The table lists minimum direct gap and electron affinity for 7 sheets that contain antimony, all calculated with LDA in VASP 6.6.1. Relaxation of the structures had been done with r2SCAN+D3(BJ), ahead of the calculations listed here.

| crystal | form | minimum direct gap (eV) | electron affinity (eV) |
|---|---|---|---|
| BiSbTe3 | 2 layers | 0.50 | 4.7 |
| SbPO4 | 2 layers | 4.28 | 2.6 |
| SiSbTe3 | 4 layers | 0.61 | 4.4 |
| Bi3SbTe6 | single layer | 1.08 | 4.7 |
| BiSbI6 | 3 layers | 1.95 | 4.4 |
| YSbI6 | 2 layers | 2.60 | 3.8 |
| Bi4Sb2Te9 | single layer | 1.00 | 4.7 |

On the whole, a larger minimum direct gap went with a smaller electron affinity in this table. The comparison of Bi3SbTe6 with SiSbTe3 ran the other way. With 1.08 eV against 0.61 eV, Bi3SbTe6 had the larger minimum direct gap, yet its electron affinity of 4.7 eV was larger than the 4.4 eV of SiSbTe3. Of the crystals listed, SbPO4 had the largest minimum direct gap, 4.28 eV, and BiSbTe3 the smallest minimum direct gap, 0.50 eV. The 4 crystals that contain tellurium had a mean minimum direct gap of 0.80 eV, the others one of 2.94 eV.